Band gaps in crystals of space group P6_3/mmc that contain oxygen

I ran PBE calculations in SIESTA for 10 crystals of space group P6_3/mmc that contain oxygen, and the table collects the resulting band gaps. I used crystal structures that had already been relaxed with PBEsol. The mean atomic mass in the table follows from the formula alone, not from any calculation.

```
crystal	band gap (eV)	mean atomic mass (u)
YVO3	0.0	37.6
Ba2Mn2Bi2O	0.0	116.9
CsAuO2	0.0	90.5
BaReO3	0.0	74.3
AlAuO2	0.7	64.0
GaInO3	1.6	46.5
LiNbO2	1.7	33.0
CuScO2	2.4	35.1
BaGeO3	3.6	51.6
YAlO3	3.7	32.8
```

As a rule of thumb, the band gap and the mean atomic mass pull in opposite directions here: where the band gap is larger, the mean atomic mass tends to be lower. The tendency does not hold for AlAuO2 compared with YVO3. Although the band gap of AlAuO2 is larger (0.7 eV against 0.0 eV), its mean atomic mass, 64.0 u, is higher than the 37.6 u of YVO3. A further case is BaGeO3 compared with LiNbO2. Here BaGeO3 has the larger band gap (3.6 eV, against 1.7 eV for LiNbO2), and still its mean atomic mass of 51.6 u is higher than the 33.0 u I obtained for LiNbO2.